## Crystals that contain aluminium: mean nearest-neighbour distance, minimum optical phonon frequency and maximum zone-centre phonon frequency without LO shift

For 9 crystals that contain aluminium, we calculated the mean nearest-neighbour distance, minimum optical phonon frequency and maximum zone-centre phonon frequency without LO shift with r2SCAN in the unnamed plane-wave code, and the results are listed in the table. Unlike the other columns, the mean atomic mass needs no calculation, since the formula alone fixes it.

```
crystal     structure  mean nearest-neighbour distance (Å)  mean atomic mass (u)  min. optical phonon at Γ (cm⁻¹)  max. phonon at Γ, no LO shift (cm⁻¹)
Al2GaBN4           Pm                                 1.74                 23.82                          −172.34                                923.91
Al2Ga3N5          R3m                                 1.91                 33.32                            95.03                                831.38
YAl2N3           P3m1                                 1.95                 30.82                            81.53                                795.10
AlGa2In2N5      I-4m2                                 1.98                 46.61                            91.21                                720.98
Al5InP6          C222                                 2.39                 36.30                            95.42                                448.57
Al2PtRh        P4/mmm                                 2.61                 87.99                           104.77                                390.33
VAl3           I4/mmm                                 2.65                 32.97                           228.87                                401.01
TiNbAl6          Cmmm                                 2.70                 37.83                           169.88                                390.00
TiNb2Al        P4/mmm                                 2.82                 65.17                           137.13                                303.78
```

The mean nearest-neighbour distance runs from 1.74 Å for Al2GaBN4 up to 2.82 Å for TiNb2Al. As a rule, the crystals with a larger mean nearest-neighbour distance have a lower maximum zone-centre phonon frequency without LO shift, though the rule is not strict. The tendency does not hold everywhere. Take VAl3 and Al2PtRh: VAl3 has the larger mean nearest-neighbour distance, 2.65 Å against 2.61 Å, but its maximum zone-centre phonon frequency without LO shift of 401.01 cm⁻¹ is higher than the 390.33 cm⁻¹ of Al2PtRh.

Whenever the phonon table shows a negative frequency, keep in mind that it is really an imaginary one. Its presence means that this form of the structure is not stable.